Calculations with PBE in ABINIT 10.8.3 gave the minimum direct gaps shown below for 17 crystals that contain lead. Structures: relaxed in advance with PBEsol, not with the method used for these values. Mean atomic mass is derived from the formula, not from the calculations. The calculations do not address whether these crystals can all be made. Some have not been made.

| crystal | mean atomic mass (u) | minimum direct gap (eV) |
|---|---|---|
| Li2Nb2PbO7 (I4/mmm) | 43.2 | 2.24 |
| Sr2ZrPbO6 (P4/mmm) | 57.0 | 1.24 |
| Ga2PbO4 (Ama2) | 58.7 | 3.55 |
| ZrTiPb2O6 (I4mm) | 64.9 | 2.62 |
| Rb2PbCl6 (Fm-3m) | 65.6 | 1.17 |
| Ba2ZrPbO6 (P4/mmm) | 66.9 | 0.80 |
| SnPbF4 (R-3m) | 67.0 | 3.42 |
| Ba3V4Pb3S16 (C2/m) | 67.3 | 1.05 |
| In2PbO4 (Ama2) | 71.5 | 2.51 |
| ZrSnPb2O6 (R3m) | 72.0 | 3.01 |
| Cs4HfPbCl12 (R-3m) | 74.6 | 1.70 |
| BaHf2PbO6 (Pmm2) | 79.8 | 3.74 |
| CsRbPb2Cl6 (P4/mmm) | 84.5 | 1.96 |
| CsPbCl3 (cubic perovskite) | 89.3 | 1.95 |
| CsPbBr3 (Pnma) | 116.0 | 2.95 |
| PbBr2 (rutile) | 122.3 | 2.67 |
| PbI2 (rutile) | 153.7 | 2.20 |

- The minimum direct gap is largest for BaHf2PbO6, at 3.74 eV, and smallest for Ba2ZrPbO6, at 0.80 eV.
- The minimum direct gap does not follow the mean atomic mass in any clear way here.
- With a mean atomic mass of 66.9 u for Ba2ZrPbO6 and 67.0 u for SnPbF4, the two are almost equal in mean atomic mass. Their minimum direct gap, at 0.80 eV and 3.42 eV, is not.